**Crystals that contain zirconium compared by band gaps**

Here are 14 crystals that contain zirconium with their band gaps. The values come from HSE06 calculations run in the unnamed code. The crystal structures were relaxed beforehand with a different method, PBEsol. The mean atomic mass column comes straight from the formula, not from the calculations.

<table>
<tr><th>crystal</th><th>structure</th><th>mean atomic mass (u)</th><th>band gap (eV)</th></tr>
<tr><td>ZrHfMo2N4</td><td>P2/m</td><td>65</td><td>0.0</td></tr>
<tr><td>ZrTaV4</td><td>Cm</td><td>79</td><td>0.0</td></tr>
<tr><td>Ca2ZrRuO6</td><td>I4/m</td><td>37</td><td>0.0</td></tr>
<tr><td>ZrVN2</td><td>P-3m1</td><td>43</td><td>0.0</td></tr>
<tr><td>ZrCrCN</td><td>P4/mmm</td><td>42</td><td>0.0</td></tr>
<tr><td>ZrSi3C4</td><td>P3m1</td><td>28</td><td>1.1</td></tr>
<tr><td>ZrSn3S8</td><td>R-3m</td><td>59</td><td>1.5</td></tr>
<tr><td>ZrS2</td><td>P4_2/nmc</td><td>52</td><td>1.6</td></tr>
<tr><td>ZrHfS4</td><td>P2_1/m</td><td>66</td><td>1.7</td></tr>
<tr><td>Ba2ZrTiO6</td><td>P4/mmm</td><td>51</td><td>3.3</td></tr>
<tr><td>Zr3GeO8</td><td>Cmmm</td><td>40</td><td>4.0</td></tr>
<tr><td>Sr2ZrTiO6</td><td>Fm-3m</td><td>41</td><td>4.0</td></tr>
<tr><td>ZrGeO4</td><td>C2/m</td><td>38</td><td>5.5</td></tr>
<tr><td>ZrHfO4</td><td>C2/m</td><td>56</td><td>5.8</td></tr>
</table>

Comparing the mean atomic mass with the band gap across the table, there is no clear pattern. For the 6 crystals that contain oxygen, the mean band gap is 3.8 eV. For all the others it is 0.7 eV.